**Computed minimum direct gap and effective hole mass of selected crystals of three elements**

The table lists the minimum direct gap and effective hole mass of 11 crystals of three elements. All values were calculated with PW91 in FLEUR MaX-R8.1. The calculations used structures relaxed earlier with PBE.

```
crystal   structure  minimum direct gap (eV)  hole mass (mₑ)
Ag2SiF6       Fm-3m                     2.70           4.448
SiSn3O8         R-3                     1.06           2.953
CdPbF4       P4/mmm                     3.56           2.386
Ba2NF         P-3m1                     1.66           2.374
LuNbO4        P-4m2                     1.98           1.536
ScInN2        P-4m2                     1.83           1.148
Li4AsH       I4_1/a                     1.43           0.951
CeAg2As2      P-3m1                     0.47           0.875
Al5As2P3      I-4m2                     1.59           0.325
Al2SbAs       P-4m2                     0.68           0.175
BaCd2P2       P-3m1                     0.72           0.164
```

The table shows a tendency. A larger minimum direct gap usually comes with a larger effective hole mass. ScInN2 and SiSn3O8 go against this tendency. ScInN2 has the larger minimum direct gap, 1.83 eV against 1.06 eV. Yet its effective hole mass is smaller, 1.148 mₑ against 2.953 mₑ. The 3 crystals that contain fluorine have a mean effective hole mass of 3.069 mₑ. The others have a mean of 1.016 mₑ.